**A table of crystals of space group R-3m with their density and mean nearest-neighbour distance**

This table holds calculated density and mean nearest-neighbour distance for 11 crystals of space group R-3m. The method was MEAM, run in LAMMPS 22 Jul 2025. One column is different: the mean atomic mass is taken from the formula, not from the calculations.

```
crystal	density (g/cm³)	mean nearest-neighbour distance (Å)	mean atomic mass (u)
TiPt	12.676	2.7934	121.5
Pd	12.003	2.7435	106.4
ZrCu	7.096	2.8388	77.4
TiPd	8.189	2.7602	77.1
Cu	8.941	2.5528	63.5
MnCo3	8.603	2.4350	57.9
Fe4Ni	8.039	2.5385	56.4
Fe5Ni	6.888	2.3592	56.3
TiNi	6.255	2.6551	53.3
AlCo	5.375	2.4338	43.0
Al4Ni3	4.965	2.5325	40.6
```

Here density and mean atomic mass mostly rise together. A higher density usually comes with a higher mean atomic mass. Compare MnCo3 and ZrCu. MnCo3 has the higher density, 8.603 g/cm³ against 7.096 g/cm³. But its mean atomic mass, 57.9 u, is lower than the 77.4 u of ZrCu. Density is mean atomic mass divided by volume per atom. For ZrCu the volume per atom is 18.110 Å³, and for MnCo3 it is 11.182 Å³. So ZrCu is less dense, even with its heavier atoms. The series TiNi 6.255 g/cm³, TiPd 8.189 g/cm³, TiPt 12.676 g/cm³ changes one element at a time, down a single group. The density grows steadily along it. Of all the crystals here, TiPt has the highest density: 12.676 g/cm³. At the other end sits Al4Ni3, with 4.965 g/cm³. The mean density is 6.537 g/cm³ for the 4 crystals that contain nickel, and 8.983 g/cm³ for the rest.